Computed surface energy and minimum direct gap of films that contain oxygen

The table summarizes the surface energy and minimum direct gap computed for 13 films that contain oxygen, using the PBE+D3(BJ) method as implemented in CP2K 2026.2.

| crystal | crystal structure | film | surface energy (J/m²) | minimum direct gap (eV) |
|---|---|---|---|---|
| LiGaO2(110) | P4/mmm | 6.4 Å | 0.9 | 0.94 |
| SnO2(0001) | P3_121 | 10.4 Å | 1.0 | 1.57 |
| SrCuO2(001) | Cmcm | 7.8 Å | 1.0 | 0.64 |
| TeO2(001) | P4_32_12 | 5.6 Å | 1.0 | 1.01 |
| ZnO(10-10) | wurtzite | 5.6 Å | 1.1 | 1.35 |
| In2Si2O7(110) | C2/m | 5.1 Å | 1.1 | 1.97 |
| GeO2(0001) | P3_221 | 7.6 Å | 1.1 | 2.62 |
| NaLaO2(11-20) | R-3m | 7.2 Å | 1.3 | 2.54 |
| In2O3(0001) | R-3c | 9.7 Å | 1.3 | 1.29 |
| AlGaO3(0001) | R-3 | 8.8 Å | 1.4 | 3.53 |
| MgO(001) | rock salt | 4.2 Å | 1.4 | 3.44 |
| Ga2SiGeO7(010) | Cm | 12.2 Å | 1.5 | 2.13 |
| SiO2(110) | rutile | 8.9 Å | 1.8 | 3.43 |

Among the crystals listed, AlGaO3(0001) exhibits the largest minimum direct gap, at 3.53 eV, while SrCuO2(001) exhibits the smallest, at 0.64 eV. In most cases, the surface energy is higher where the minimum direct gap is larger. An exception is provided by In2Si2O7(110) and In2O3(0001): In2Si2O7(110) has the larger minimum direct gap (1.97 eV against 1.29 eV), yet its surface energy is lower (1.1 J/m² against 1.3 J/m²). The trend is also broken by GeO2(0001) and Ga2SiGeO7(010), since the minimum direct gap of GeO2(0001) (2.62 eV) is larger than that of Ga2SiGeO7(010) (2.13 eV), while the surface energy of GeO2(0001) (1.1 J/m²) is lower than that of Ga2SiGeO7(010) (1.5 J/m²). MgO(001) and SiO2(110) have nearly the same minimum direct gap (3.44 eV and 3.43 eV) but clearly different surface energies (1.4 J/m² and 1.8 J/m²).